Refractive index, birefringence and longitudinal speed of sound of crystals that contain oxygen

The table below lists the refractive index, birefringence and longitudinal speed of sound of 9 crystals that contain oxygen, calculated with PBEsol in VASP 6.6.1.

```
crystal	structure	long-wavelength refractive index	birefringence, extraordinary less ordinary index	longitudinal speed of sound (km/s)
SrTiO3	cubic perovskite	2.52	0.00	8.14
Lu2TaNbSi4O16	P-4m2	2.08	0.09	7.54
YTaGe2O8	I-4m2	2.13	0.14	7.01
ZrO2	I4_1/amd	2.12	-0.05	6.98
ZnGa2O4	spinel	2.05	0.00	6.98
CdAs2O6	P-31m	2.04	-0.16	6.25
HfGeO3	cubic perovskite	2.87	0.00	6.24
Cs2CdSeSO6	R3m	1.82	-0.14	3.59
TlTcO4	I4_1/a	2.08	-0.07	2.48
```

In this set, a higher birefringence generally comes with a higher longitudinal speed of sound, although the relation is not strict. The rule does not hold for every pair. Although YTaGe2O8 has the higher birefringence (0.14, compared with 0.00 for SrTiO3), its longitudinal speed of sound of 7.01 km/s is lower than the 8.14 km/s of SrTiO3. The longitudinal speed of sound ranges from 2.48 km/s for TlTcO4 to 8.14 km/s for SrTiO3.

It should be kept in mind that such calculations cannot tell us whether every one of these crystals can actually be made. Some are known only on paper.